Density and effective hole mass in a set of crystals that contain nitrogen

We used VASP 6.6.1 with LDA to calculate the density and effective hole mass of 10 crystals that contain nitrogen. The table shows what came out. Because LDA tends to make volumes slightly too small, the densities it gives are usually slightly too high.

| crystal | structure | density (g/cm³) | hole mass (mₑ) |
|---|---|---|---|
| MgSiN2 | Pna2_1 | 3.2 | 1.39 |
| AgPN2 | I-42d | 6.5 | 1.30 |
| AlGaBN3 | P3m1 | 4.6 | 0.69 |
| Hf3GeSn4N8 | Pm | 8.0 | 0.62 |
| Ga3AlN4 | Pm | 5.6 | 0.60 |
| Ta3N5 | Imm2 | 11.4 | 0.48 |
| GaInBN3 | P3m1 | 6.2 | 0.45 |
| Y2Sc4AlInN8 | Fmmm | 5.5 | 0.41 |
| Sc2AlInN4 | Pmmm | 5.6 | 0.40 |
| ScGaIn4N6 | P3m1 | 6.4 | 0.29 |

The density ranges from 3.2 g/cm³ for MgSiN2 up to 11.4 g/cm³ for Ta3N5. Knowing the effective hole mass of a crystal in this table does not tell us much about its density.